# Survey of crystals of three elements with respect to formation energy, density and volume per atom

For 7 crystals of three elements, the formation energy, density and volume per atom were calculated with PBEsol using VASP. The results are collected in the following table. The mean atomic mass requires no calculation of the crystal, as it is fixed by the chemical formula.

| crystal | mean atomic mass (u) | formation energy (eV/atom) | density (g/cm³) | volume per atom (Å³) |
|---|---|---|---|---|
| NiCu3Pt (P3m1) | 88.9 | 0.1773 | 11.22 | 13.16 |
| In2NiSn (P3m1) | 101.8 | 0.0155 | 7.85 | 21.52 |
| SrCa6Pb (P4/mmm) | 66.9 | −0.1564 | 2.99 | 37.20 |
| KS3I (R3m) | 52.4 | −0.0542 | 3.01 | 28.94 |
| MgGeTe3 (Pm) | 95.9 | −0.2578 | 5.53 | 28.82 |
| NaBiTe2 (P4/mmm) | 121.8 | −0.4047 | 6.55 | 30.89 |
| Zr6FeS2 (P-62m) | 74.1 | −0.8381 | 6.96 | 17.68 |

- In general, the density is lower where the volume per atom is larger, with some exceptions.
- Not every pair follows the trend, however. In2NiSn has a larger volume per atom than Zr6FeS2, with 21.52 Å³ compared with 17.68 Å³, but its density of 7.85 g/cm³ is higher than the 6.96 g/cm³ of Zr6FeS2.
- The higher density of In2NiSn compared with Zr6FeS2, despite its larger volume per atom, follows from its mean atomic mass of 101.8 u, which exceeds the 74.1 u of Zr6FeS2.
- The largest volume per atom in the table belongs to SrCa6Pb (37.20 Å³), the smallest to NiCu3Pt (13.16 Å³).